For 15 crystals that contain beryllium, the table gives the band gaps as calculated with PBE using GPAW. Before these calculations, the structures had been relaxed with PBEsol. No calculation is needed for the mean atomic mass, which the formula fixes.

```
crystal               band gap (eV)  mean atomic mass (u)
BeF2 (rutile)                 8.852                  15.7
BeO (wurtzite)                7.559                  12.5
BeF2 (fluorite)               6.220                  15.7
MgBe2B2O6 (Pnnm)              6.144                  14.5
ZnBe3Se4 (P3m1)               2.553                  51.0
Be4TeO7 (F-43m)               1.159                  23.0
Zn2BeHgTe4 (I-42m)            1.112                 106.3
LiBeSb (P6_3mc)               0.810                  45.9
Be3HgTe2S2 (P3m1)             0.700                  68.4
Zn2BeHgTe2Se2 (Pmm2)          0.418                  94.2
BeGaCo2 (Heusler)             0.000                  49.2
Ti3Be2Ga (P-3m1)              0.000                  38.6
BeGeTeC (I2_12_12_1)          0.000                  55.3
BePd (CsCl type)              0.000                  57.7
BeAuSb (P6_3mc)               0.000                 109.2
```

For the 3 crystals that contain oxygen, the mean band gap comes to 4.954 eV. For the others it comes to 1.722 eV. As a rule, the band gap is smaller where the mean atomic mass is higher, with some exceptions.

Zn2BeHgTe4 runs against this: its mean atomic mass is higher than that of BeGaCo2 (106.3 u against 49.2 u), yet its band gap is larger (1.112 eV against 0.000 eV). A further exception: Be3HgTe2S2 has a higher mean atomic mass than Ti3Be2Ga (68.4 u against 38.6 u), while the band gap of Be3HgTe2S2 (0.700 eV) is larger than that of Ti3Be2Ga (0.000 eV).